Survey of minimum direct gap and lattice parameter a in crystals of space group P3m1

Each row gives the calculated minimum direct gap and lattice parameter a for one of 7 crystals of space group P3m1. The calculations used PBEsol+U, run in Quantum ESPRESSO.

```
crystal    minimum direct gap (eV)  a (Å)
BaTiTe3                      0.587   4.93
BaTiSe3                      1.022   4.57
MgZnSeS                      1.672   3.97
ZnHgS2                       0.382   3.96
Zn2BeSeS2                    2.025   3.74
BaTiO3                       2.315   3.57
MgZnO2                       2.139   3.27
```

The largest lattice parameter a in the table belongs to BaTiTe3 (4.93 Å), the smallest to MgZnO2 (3.27 Å). A larger minimum direct gap generally goes with a smaller lattice parameter a. BaTiSe3 and ZnHgS2 depart from this. BaTiSe3 has the larger minimum direct gap (1.022 eV against 0.382 eV), yet its lattice parameter a is larger (4.57 Å against 3.96 Å).